## Table of minimum optical phonon frequency, maximum zone-centre phonon frequency without LO shift and band gap for crystals that contain potassium

For 8 crystals that contain potassium, minimum optical phonon frequency, maximum zone-centre phonon frequency without LO shift and band gap were calculated with optB88-vdW using CP2K. The results are given below. The mean atomic mass follows from the chemical formula and is therefore not an output of the calculations.

| crystal | min. optical phonon at Γ (cm⁻¹) | max. phonon at Γ, no LO shift (cm⁻¹) | mean atomic mass (u) | band gap (eV) |
|---|---|---|---|---|
| KZnBi (P4/nmm) | 29.2 | 134.5 | 104.49 | 0.000 |
| KScI2N2 (P4/mbm) | -69.6 | 1772.4 | 60.98 | 0.000 |
| K3Sb (P6_3/mmc) | 37.4 | 134.1 | 59.76 | 0.415 |
| KInSe2 (P-4m2) | 39.2 | 213.6 | 77.97 | 0.548 |
| KCaBi (P4/nmm) | 55.4 | 188.4 | 96.05 | 1.020 |
| KNbO3 (Amm2) | -68.5 | 575.4 | 36.00 | 1.941 |
| KNbO3 (R3m) | 180.2 | 573.5 | 36.00 | 2.172 |
| CsKHCl (P4mm) | 33.4 | 753.5 | 52.12 | 2.888 |

Band gap and mean atomic mass tend to move in opposite directions in this table. Compare KCaBi (band gap 1.020 eV, mean atomic mass 96.05 u) with KScI2N2 (band gap 0.000 eV, mean atomic mass 60.98 u). Here the crystal with the larger band gap has the higher mean atomic mass.

The table gives the computed phonon frequencies. Imaginary frequencies appear with a negative sign and show that the structure, in this form, is not stable.